Point defects in crystals that contain tellurium and their defect formation energy and gap between filled and empty levels

For 9 point defects in crystals that contain tellurium, the defect formation energy and gap between filled and empty levels were calculated with PBEsol, using VASP. The results are given in the following table.

\begin{tabular}{lrrrr}
\hline
crystal & crystal structure & defect & defect formation energy (eV) & gap between filled and empty levels (eV) \\
\hline
Rb2MnTe2 & Ibam & H interstitial, cell of 31 atoms & 0.5 & 0.784 \\
Y2TeO6 & R-3 & Y vacancy, cell of 35 atoms & 13.8 & 0.196 \\
GaSb3Te2Se4 & – & Sb vacancy (site 2 of 3), sheet, cell of 19 atoms & 1.3 & 0.000 \\
MgHgTeSe & P3m1 & O interstitial, cell of 37 atoms & -1.5 & 0.000 \\
TlMo3Te3 & P6\_3/m & Te-on-Mo antisite, cell of 28 atoms & 2.0 & 0.135 \\
Ag4TeSe & Pc & Ag vacancy (site 1 of 4), cell of 23 atoms & 0.2 & 0.000 \\
Ge4TeSeS2 & – & Ge-on-Se antisite, sheet, cell of 32 atoms & 1.9 & 0.000 \\
BiSbTe2Se & – & Te vacancy (next to 1 Bi and 2 Sb), sheet, cell of 19 atoms & 1.4 & 0.403 \\
Sb4Te3S3 & P-1 & S interstitial, cell of 31 atoms & 1.8 & 0.000 \\
\hline
\end{tabular}

The values in the table gave no indication that the defect formation energy depended on the gap between filled and empty levels in a systematic way. The defects were treated as neutral, and their energies referred to atoms exchanged with the pure elements.